## Effective hole mass, effective electron mass and band gap of crystals that contain nitrogen

This table gives calculated effective hole mass, effective electron mass and band gap for 12 crystals that contain nitrogen. The calculations used AM05 and were run in SIESTA. All structures had been relaxed with PBE before these calculations. Mean atomic masses were taken from the formulas rather than calculated.

| crystal | hole mass (mₑ) | electron mass (mₑ) | mean atomic mass (u) | band gap (eV) |
|---|---|---|---|---|
| ZrSi5N8 (Pm) | 1.1 | 1.11 | 24.55 | 2.449 |
| HfSi5N8 (Pm) | 1.1 | 0.92 | 30.78 | 2.735 |
| Y2Sc3AlN6 (P3m1) | 0.5 | 0.87 | 35.31 | 1.410 |
| Sc3Al2BN6 (P3m1) | 1.8 | 0.73 | 23.64 | 2.670 |
| Si5PbN8 (Pm) | 1.8 | 0.62 | 32.83 | 1.621 |
| Sc3AlGa2N6 (Cm) | 0.8 | 0.33 | 32.11 | 2.446 |
| Al2GaBN4 (Pm) | 0.6 | 0.31 | 23.82 | 3.268 |
| YInN2 (P4/nmm) | 0.7 | 0.26 | 57.94 | 0.632 |
| Sc3AlIn2N6 (P3m1) | 0.9 | 0.26 | 39.63 | 1.609 |
| Sc6InN7 (Immm) | 0.4 | 0.25 | 34.47 | 0.295 |
| AlGaInN3 (P3m1) | 0.5 | 0.14 | 42.26 | 0.867 |
| AlGa2In2N5 (C222_1) | 0.3 | 0.11 | 46.61 | 0.765 |

As a rule, a larger effective electron mass comes with a larger effective hole mass here, with some exceptions. Compare Y2Sc3AlN6 and Sc3AlIn2N6. The effective electron mass is 0.87 mₑ for Y2Sc3AlN6 and 0.26 mₑ for Sc3AlIn2N6, so Y2Sc3AlN6 has the larger effective electron mass. Still, its effective hole mass of 0.5 mₑ is smaller than the 0.9 mₑ of Sc3AlIn2N6. In the table, 3 crystals contain silicon. Their mean effective hole mass is 1.3 mₑ, compared with 0.7 mₑ for the rest.